# Table of band gap and surface energy for films that contain zinc

This table contains 12 films that contain zinc. Their band gap and surface energy were not taken from experiment but calculated with PBE in Quantum ESPRESSO.

| crystal | crystal structure | film | band gap (eV) | surface energy (J/m²) |
|---|---|---|---|---|
| Zn3Cu(0001) | P6_3/mmc | 8.6 Å | 0.000 | 0.826 |
| SrZnPdSi2(100) | I-4m2 | 6.4 Å | 0.000 | 0.999 |
| ZnCu(110) | CsCl type | 12.5 Å | 0.000 | 1.115 |
| ZnPd(101) | P4/mmm | 17.7 Å | 0.000 | 1.148 |
| LiZnN(110) | half-Heusler | 10.4 Å | 0.541 | 0.995 |
| SrZn2Sb2(11-20) | P-3m1 | 9.1 Å | 0.731 | 0.400 |
| ZnSiN2(11-20) | P3m1 | 9.2 Å | 1.064 | 0.883 |
| Mg2ZnCdO4(11-20) | R3m | 6.2 Å | 1.187 | 1.248 |
| Li2ZnCdP2(11-20) | R3m | 4.2 Å | 1.411 | 0.484 |
| Zn3SO2(110) | Cmc2_1 | 15.5 Å | 1.560 | 0.518 |
| Mg2Zn2HgTe5(11-20) | R3m | 4.5 Å | 2.130 | 0.179 |
| ZnCdTe2(11-20) | P3m1 | 4.5 Å | 2.388 | 0.141 |

The surface energy ranges from 0.141 J/m² for ZnCdTe2(11-20) to 1.248 J/m² for Mg2ZnCdO4(11-20). The band gap and the surface energy largely run in opposite directions: the higher the surface energy, the smaller the band gap in most cases. One deviation is found for Mg2ZnCdO4(11-20) and Zn3Cu(0001). The surface energy is 1.248 J/m² for Mg2ZnCdO4(11-20) and 0.826 J/m² for Zn3Cu(0001), while the band gap is 1.187 eV and 0.000 eV, so the band gap of Mg2ZnCdO4(11-20) is larger despite its higher surface energy.